Computed band gaps for a set of crystals of space group P6_3mc

Using WC as implemented in FLEUR MaX-R8.1, we computed the band gaps of 15 crystals of space group P6_3mc, and the table shows them side by side. Before these calculations, the crystal structures were relaxed with PBE. Unlike the other columns, the mean atomic mass comes straight from the formula rather than from the calculations.

```json
[
  {"crystal": "TiCuSn", "band gap (eV)": 0.000, "mean atomic mass (u)": 76.71},
  {"crystal": "HgZnTe2", "band gap (eV)": 0.000, "mean atomic mass (u)": 130.29},
  {"crystal": "MgHgPtSi", "band gap (eV)": 0.000, "mean atomic mass (u)": 112.02},
  {"crystal": "HgS", "band gap (eV)": 0.000, "mean atomic mass (u)": 116.33},
  {"crystal": "TaC", "band gap (eV)": 0.000, "mean atomic mass (u)": 96.48},
  {"crystal": "TaSiC2", "band gap (eV)": 0.000, "mean atomic mass (u)": 58.26},
  {"crystal": "WSiC2", "band gap (eV)": 0.000, "mean atomic mass (u)": 58.99},
  {"crystal": "MgHgTe2", "band gap (eV)": 0.153, "mean atomic mass (u)": 120.02},
  {"crystal": "SnC", "band gap (eV)": 0.657, "mean atomic mass (u)": 65.36},
  {"crystal": "CdS", "band gap (eV)": 0.905, "mean atomic mass (u)": 72.23},
  {"crystal": "HfSiC2", "band gap (eV)": 0.982, "mean atomic mass (u)": 57.65},
  {"crystal": "ZnSe", "band gap (eV)": 1.010, "mean atomic mass (u)": 72.18},
  {"crystal": "ZnS", "band gap (eV)": 1.887, "mean atomic mass (u)": 48.72},
  {"crystal": "MgSe", "band gap (eV)": 2.389, "mean atomic mass (u)": 51.64},
  {"crystal": "MgS", "band gap (eV)": 3.206, "mean atomic mass (u)": 28.18}
]
```

Replacing one element, step by step, by the one below it in the same group lowers the band gap throughout: ZnS 1.887 eV, CdS 0.905 eV, HgS 0.000 eV. Where the band gap is larger, the mean atomic mass is usually lower. MgHgTe2 and TiCuSn do not fit the pattern. The band gap of MgHgTe2, 0.153 eV, is larger than that of TiCuSn, 0.000 eV, but its mean atomic mass is higher: 120.02 u versus 76.71 u. With WC, calculated band gaps usually come out smaller than in measurements.